**Results for crystals of two elements: formation energy and volume per atom**

Listed below are the formation energy and volume per atom of 14 crystals of two elements. The numbers come from calculations with WC as the method and SIESTA as the code. Unlike the other columns, the mean atomic mass needs no calculation. It is fixed by the chemical formula.

```json
[
  {"crystal": "SiO2 (I4_1/amd)", "mean atomic mass (u)": 20, "formation energy (eV/atom)": -2.76, "volume per atom (Å³)": 8.72},
  {"crystal": "WO3 (P-42_1m)", "mean atomic mass (u)": 58, "formation energy (eV/atom)": -2.24, "volume per atom (Å³)": 13.98},
  {"crystal": "Si3N4 (Fd-3m)", "mean atomic mass (u)": 20, "formation energy (eV/atom)": -1.31, "volume per atom (Å³)": 8.38},
  {"crystal": "HfC (rock salt)", "mean atomic mass (u)": 95, "formation energy (eV/atom)": -1.08, "volume per atom (Å³)": 12.27},
  {"crystal": "LaH2 (fluorite)", "mean atomic mass (u)": 47, "formation energy (eV/atom)": -0.74, "volume per atom (Å³)": 14.60},
  {"crystal": "CaSn (Cmcm)", "mean atomic mass (u)": 79, "formation energy (eV/atom)": -0.74, "volume per atom (Å³)": 29.56},
  {"crystal": "AlAs (rock salt)", "mean atomic mass (u)": 51, "formation energy (eV/atom)": -0.26, "volume per atom (Å³)": 18.49},
  {"crystal": "Mo2C (Pbcn)", "mean atomic mass (u)": 68, "formation energy (eV/atom)": -0.22, "volume per atom (Å³)": 12.33},
  {"crystal": "GeTe (rock salt)", "mean atomic mass (u)": 100, "formation energy (eV/atom)": -0.11, "volume per atom (Å³)": 26.55},
  {"crystal": "MgTl (CsCl type)", "mean atomic mass (u)": 114, "formation energy (eV/atom)": -0.09, "volume per atom (Å³)": 24.30},
  {"crystal": "InSb (zinc blende)", "mean atomic mass (u)": 118, "formation energy (eV/atom)": -0.08, "volume per atom (Å³)": 35.23},
  {"crystal": "Pd2Pt (Cmcm)", "mean atomic mass (u)": 136, "formation energy (eV/atom)": -0.02, "volume per atom (Å³)": 14.73},
  {"crystal": "NbRe3 (Cmmm)", "mean atomic mass (u)": 163, "formation energy (eV/atom)": 0.09, "volume per atom (Å³)": 15.40},
  {"crystal": "InSi (I-4m2)", "mean atomic mass (u)": 71, "formation energy (eV/atom)": 0.37, "volume per atom (Å³)": 21.15}
]
```

The formation energy spans from −2.76 eV/atom for SiO2 to 0.37 eV/atom for InSi. In most pairs of crystals, the one with the higher mean atomic mass also has the higher formation energy. MgTl and InSi go against this tendency: MgTl has the higher mean atomic mass (114 u against 71 u), yet its formation energy is lower, −0.09 eV/atom against 0.37 eV/atom.